Bulk modulus, mean nearest-neighbour distance and Debye temperature in crystals of space group Fm-3m

Below you find the bulk modulus, mean nearest-neighbour distance and Debye temperature of 10 crystals of space group Fm-3m. None of these values were measured. They were calculated with SevenNet-0 in SevenNet.

| crystal | bulk modulus (GPa) | mean nearest-neighbour distance (Å) | elastic Debye temperature (K) |
|---|---|---|---|
| Cs2LiLaI6 | 13 | 3.28 | 103 |
| CsGaCl3 | 21 | 2.74 | 192 |
| ZrTaCl6 | 34 | 2.45 | 258 |
| Rb2CdHgF6 | 51 | 2.45 | 222 |
| Ba2LaPO6 | 141 | 2.07 | 416 |
| K2TaSbO6 | 151 | 2.17 | 584 |
| BaCaHf2O6 | 166 | 2.25 | 497 |
| BaSrTa2O6 | 171 | 2.22 | 420 |
| Ca2TaAlO6 | 177 | 2.07 | 612 |
| HfNbIr6 | 296 | 2.79 | 240 |

The bulk modulus is highest for HfNbIr6. Its value is 296 GPa. The bulk modulus is lowest for Cs2LiLaI6. Its value is 13 GPa. Now compare the Debye temperature with the bulk modulus. Crystals with a higher Debye temperature mostly have a higher bulk modulus as well. This is a tendency, not a strict rule. The trend has exceptions, and K2TaSbO6 and HfNbIr6 are one example. K2TaSbO6 has a higher Debye temperature than HfNbIr6 (584 K versus 240 K). Still, the bulk modulus of K2TaSbO6 is lower (151 GPa versus 296 GPa).